## Table of mean nearest-neighbour distance, formation energy and density for crystals that contain nitrogen

Here you find calculated mean nearest-neighbour distance, formation energy and density for 18 crystals that contain nitrogen. The method is PBEsol, and the program is VASP 6.6.1. The mean atomic mass does not come from the calculations. You can get it from the formula alone.

```json
[
  {"crystal": "Ru6CN2", "structure": "P312", "mean nearest-neighbour distance (Å)": 2.04, "formation energy (eV/atom)": 0.28, "mean atomic mass (u)": 71.8, "density (g/cm³)": 10.70},
  {"crystal": "BSbN2", "structure": "P-4m2", "mean nearest-neighbour distance (Å)": 1.78, "formation energy (eV/atom)": 0.25, "mean atomic mass (u)": 40.1, "density (g/cm³)": 6.46},
  {"crystal": "Sn2CN4", "structure": "Aea2", "mean nearest-neighbour distance (Å)": 1.68, "formation energy (eV/atom)": 0.24, "mean atomic mass (u)": 43.6, "density (g/cm³)": 3.81},
  {"crystal": "In4Br3N3", "structure": "Cm", "mean nearest-neighbour distance (Å)": 2.26, "formation energy (eV/atom)": -0.10, "mean atomic mass (u)": 74.1, "density (g/cm³)": 5.54},
  {"crystal": "Ta2Mo2CN", "structure": "I-4m2", "mean nearest-neighbour distance (Å)": 2.09, "formation energy (eV/atom)": -0.52, "mean atomic mass (u)": 96.6, "density (g/cm³)": 12.75},
  {"crystal": "Al2B2SbN3", "structure": "Cm", "mean nearest-neighbour distance (Å)": 1.68, "formation energy (eV/atom)": -0.53, "mean atomic mass (u)": 29.9, "density (g/cm³)": 3.66},
  {"crystal": "Na4ScNbN4", "structure": "P2/m", "mean nearest-neighbour distance (Å)": 2.22, "formation energy (eV/atom)": -0.64, "mean atomic mass (u)": 28.6, "density (g/cm³)": 2.97},
  {"crystal": "AlGa2N3", "structure": "Cm", "mean nearest-neighbour distance (Å)": 1.91, "formation energy (eV/atom)": -0.91, "mean atomic mass (u)": 34.7, "density (g/cm³)": 5.21},
  {"crystal": "Nb3CN2", "structure": "I4/mmm", "mean nearest-neighbour distance (Å)": 2.18, "formation energy (eV/atom)": -1.03, "mean atomic mass (u)": 53.1, "density (g/cm³)": 8.26},
  {"crystal": "Ta2Nb2VN5", "structure": "Imm2", "mean nearest-neighbour distance (Å)": 2.12, "formation energy (eV/atom)": -1.17, "mean atomic mass (u)": 66.9, "density (g/cm³)": 10.92},
  {"crystal": "TaNb2N3", "structure": "I4/mmm", "mean nearest-neighbour distance (Å)": 2.16, "formation energy (eV/atom)": -1.17, "mean atomic mass (u)": 68.1, "density (g/cm³)": 10.77},
  {"crystal": "ScAl4Ga3N8", "structure": "Cm", "mean nearest-neighbour distance (Å)": 1.91, "formation energy (eV/atom)": -1.17, "mean atomic mass (u)": 29.6, "density (g/cm³)": 4.37},
  {"crystal": "Al5Ga3N8", "structure": "P3m1", "mean nearest-neighbour distance (Å)": 1.91, "formation energy (eV/atom)": -1.18, "mean atomic mass (u)": 28.5, "density (g/cm³)": 4.38},
  {"crystal": "Y3AlInN5", "structure": "R3m", "mean nearest-neighbour distance (Å)": 2.32, "formation energy (eV/atom)": -1.27, "mean atomic mass (u)": 47.9, "density (g/cm³)": 6.24},
  {"crystal": "Hf2SiN4", "structure": "I-42d", "mean nearest-neighbour distance (Å)": 1.84, "formation energy (eV/atom)": -1.54, "mean atomic mass (u)": 63.0, "density (g/cm³)": 8.65},
  {"crystal": "ZrHfNb2N4", "structure": "Pmm2", "mean nearest-neighbour distance (Å)": 2.21, "formation energy (eV/atom)": -1.62, "mean atomic mass (u)": 63.9, "density (g/cm³)": 9.70},
  {"crystal": "ZrHf2Nb2N5", "structure": "Immm", "mean nearest-neighbour distance (Å)": 2.21, "formation energy (eV/atom)": -1.68, "mean atomic mass (u)": 70.4, "density (g/cm³)": 10.55},
  {"crystal": "Hf4Ti3N7", "structure": "C2/m", "mean nearest-neighbour distance (Å)": 2.15, "formation energy (eV/atom)": -1.95, "mean atomic mass (u)": 68.3, "density (g/cm³)": 10.72}
]
```

- Crystals with a higher mean atomic mass tend to have a higher density as well.
- Compare In4Br3N3 (mean atomic mass 74.1 u, density 5.54 g/cm³) with Ta2Nb2VN5 (mean atomic mass 66.9 u, density 10.92 g/cm³). In4Br3N3 has the higher mean atomic mass, yet the lower density.
- In4Br3N3 is less dense than Ta2Nb2VN5 because its atoms take up more room (22.20 Å³ against 10.17 Å³). This outweighs their higher mass. Density is mean atomic mass divided by volume per atom.
- Al2B2SbN3 and Al5Ga3N8 are also an exception. Al2B2SbN3 has the higher mean atomic mass (29.9 u against 28.5 u). But its density is lower: 3.66 g/cm³ against 4.38 g/cm³.
- Why is Al2B2SbN3 less dense than Al5Ga3N8? Its atoms are heavier, but they take up more room: 13.57 Å³ against 10.80 Å³. Density is mean atomic mass divided by volume per atom. So the larger volume explains it.
- Na4ScNbN4 has the lowest density of all entries. Ta2Mo2CN has the highest density.
- The mean density is 11.48 g/cm³ for the 3 crystals that contain tantalum. It is 6.75 g/cm³ for the remaining crystals.